This entry holds the densities of states near the Fermi level of 9 crystals that contain lead, as calculated with r2SCAN in GPAW 26.7.0. These calculations start from structures relaxed earlier with PBE. The mean atomic mass column comes from the formulas, not from the calculations.

```
crystal              DOS within 0.2 eV of the Fermi level (states/eV per atom)  mean atomic mass (u)
Si3Pb (P3m1)                                                              0.13                    73
Li2PbPN (P4/mmm)                                                          0.48                    53
Cu2PbPN (P4/mmm)                                                          0.62                    76
Zn2Pb (cubic Laves)                                                       0.43                   113
Na2PbPN (P4/mmm)                                                          0.96                    60
Li2Pb (cubic Laves)                                                       0.42                    74
CaZrGa2Pb2 (Amm2)                                                         0.49                   114
AuSn2Pb2 (Aea2)                                                           0.47                   170
Si4GePb (P3m1)                                                            0.08                    65
```

The density of states near the Fermi level is highest for Na2PbPN, with 0.96 states/eV per atom, and lowest for Si4GePb, with 0.08 states/eV per atom. Sorting by mean atomic mass does not bring the densities of states near the Fermi level into any recognisable order. Averaged over the 3 crystals that contain phosphorus, the density of states near the Fermi level is 0.69 states/eV per atom. For the rest it is 0.34 states/eV per atom.